Listed: mean nearest-neighbour distance and density of 14 elemental crystals, computed with CHGNet 0.3.0 in the chgnet package.

```
crystal  structure  mean nearest-neighbour distance (Å)  density (g/cm³)
Sn        I4_1/amd                               3.1573             6.54
Ag             fcc                               2.9409             9.96
Hf             fcc                               3.1636            13.24
Si            C2/m                               2.3591             2.17
La        P6_3/mmc                               3.7646             6.11
Co          I4/mmm                               2.4349             8.91
Ta             fcc                               2.9852            15.97
In             fcc                               3.3983             6.87
Fe          I4/mmm                               2.4419             8.70
Mo             fcc                               2.8380             9.86
Au          I4/mmm                               2.8793            17.98
C         P4_32_12                               1.5707             3.37
Li             fcc                               3.0782             0.56
Sb           Pm-3m                               3.1148             6.69
```

The density and the mean nearest-neighbour distance vary independently of each other in this set, as far as can be seen. The density ranges from 0.56 g/cm³ for Li to 17.98 g/cm³ for Au.